**Table of change in volume per atom and distance to the site's neighbours for antimony-doped crystals that contain nitrogen**

We consider 9 antimony-doped crystals that contain nitrogen. Their change in volume per atom and distance to the site's neighbours were calculated with SevenNet 0.13.0 at the SevenNet-0 level and are listed below.

| crystal | crystal structure | defect | change in volume (%) | mean distance to neighbours (Å) |
|---|---|---|---|---|
| Si3N4 | P6_3/m | Sb-doped, cell of 28 atoms | 4.226 | 1.9922 |
| CuPN2 | I-42d | Sb-doped, cell of 40 atoms | 3.933 | 2.0632 |
| Si2GeN4 | P2_1/m | Sb-doped, cell of 28 atoms | 2.897 | 1.9953 |
| Ge3N4 | I-43d | Sb-doped, cell of 28 atoms | 2.745 | 2.0558 |
| Si3Ge3N8 | Cc | Sb-doped, cell of 28 atoms | 2.626 | 2.0133 |
| Si5GeN8 | R-3m | Sb-doped, cell of 56 atoms | 2.444 | 2.0203 |
| TaNbVN3 | P3m1 | Sb-doped, cell of 24 atoms | 2.212 | 2.4089 |
| W2MoN3 | P3m1 | Sb-doped, cell of 48 atoms | 1.446 | 2.1978 |
| WN | wurtzite | Sb-doped, cell of 36 atoms | 1.289 | 2.3108 |

The distance to the site's neighbours and the change in volume per atom tend to move in opposite directions: where the distance to the site's neighbours is larger, the change in volume per atom is usually smaller. An exception is Sb-doped CuPN2. Its distance to the site's neighbours of 2.0632 Å exceeds the 2.0133 Å of Sb-doped Si3Ge3N8, but its change in volume per atom, 3.933 %, is larger than that of Sb-doped Si3Ge3N8, 2.626 %.